**Maximum atomic spin moment and gap between filled and empty levels computed for a set of boron vacancies**

This table holds the maximum atomic spin moment and gap between filled and empty levels for 8 boron vacancies. None of it is measured: the numbers were computed with HSE06@PBE, using GPAW 26.7.0. The crystal structures were relaxed beforehand with PBEsol, not with the method used for these values.

| crystal | crystal structure | defect | max. spin moment of an atom (μB) | gap between filled and empty levels (eV) |
|---|---|---|---|---|
| LaBN2 | P-1 | B vacancy (site 1 of 3), cell of 23 atoms | 0.1 | 0.6 |
| BaB2S4 | Cc | B vacancy (3-fold site), cell of 27 atoms | 0.3 | 1.3 |
| GaInB2N4 | I-4 | B vacancy (site 2 of 2), cell of 31 atoms | 0.2 | 1.3 |
| CsRbB2C14 | Imm2 | B vacancy, cell of 35 atoms | 0.3 | 1.6 |
| Al3GaB2N6 | P31m | B vacancy, cell of 35 atoms | 0.2 | 1.3 |
| AlBN2 | P-4m2 | B vacancy, cell of 63 atoms | 0.2 | 1.1 |
| BPO4 | I-4 | B vacancy, cell of 29 atoms | 0.4 | 1.5 |
| CsBC7 | Amm2 | B vacancy, cell of 35 atoms | 0.2 | 1.3 |

The largest gap between filled and empty levels belongs to the B vacancy in CsRbB2C14, with 1.6 eV, and the smallest gap between filled and empty levels to the B vacancy in LaBN2, with 0.6 eV. If you sort by gap between filled and empty levels, you will see the maximum atomic spin moment climb along with it for most of the crystals, though not for every one. An exception to watch for is the B vacancy in CsRbB2C14. Its gap between filled and empty levels of 1.6 eV is above the 1.5 eV of the B vacancy in BPO4, and still its maximum atomic spin moment (0.3 μB) is smaller than that of the B vacancy in BPO4 (0.4 μB). Averaged over the 4 crystals that contain nitrogen, the gap between filled and empty levels is 1.1 eV, compared with 1.4 eV for the remaining ones.